Calculated effective hole mass, band gap and mean nearest-neighbour distance of crystals that contain selenium

This table gives the effective hole mass, band gap and mean nearest-neighbour distance of 10 crystals that contain selenium. All values were calculated with MS-B86bl using VASP. Calculations of this kind cannot tell whether every crystal listed here can be synthesised, and some are known only as computed structures.

```
crystal	hole mass (mₑ)	band gap (eV)	mean nearest-neighbour distance (Å)
Ba3SeS2 (P-3m1)	0.7	2.5	3.26
Mg3Te2Se (Immm)	0.5	0.8	2.85
BaSe (CsCl type)	0.4	1.7	3.47
MgSe (rock salt)	0.4	2.3	2.75
SrSe (CsCl type)	0.4	1.8	3.33
Ga2Cu2SeS3 (C2)	0.4	0.8	2.32
CaSe (CsCl type)	0.3	1.3	3.19
GaCuSeS (Cc)	0.3	0.6	2.33
Zn3Te2Se (Imm2)	0.2	1.3	2.54
Ga2Cu2Se3S (C2)	0.2	0.4	2.35
```

Looking at the band gaps and mean nearest-neighbour distances together, a larger band gap is mostly accompanied by a larger mean nearest-neighbour distance. The tendency does not hold for Ba3SeS2 and BaSe. The band gap of Ba3SeS2 is larger (2.5 eV, against 1.7 eV for BaSe). Its mean nearest-neighbour distance is smaller (3.26 Å, against 3.47 Å).

Likewise, MgSe does not follow the trend when compared with CaSe. With a band gap of 2.3 eV, MgSe exceeds the 1.3 eV of CaSe, while its mean nearest-neighbour distance (2.75 Å) is smaller than the 3.19 Å found for CaSe. For the series CaSe 3.19 Å, SrSe 3.33 Å, BaSe 3.47 Å, in which a single element moves down its group, I find a mean nearest-neighbour distance that increases at each step. BaSe has the largest mean nearest-neighbour distance in the table, at 3.47 Å, while the smallest mean nearest-neighbour distance, 2.32 Å, belongs to Ga2Cu2SeS3.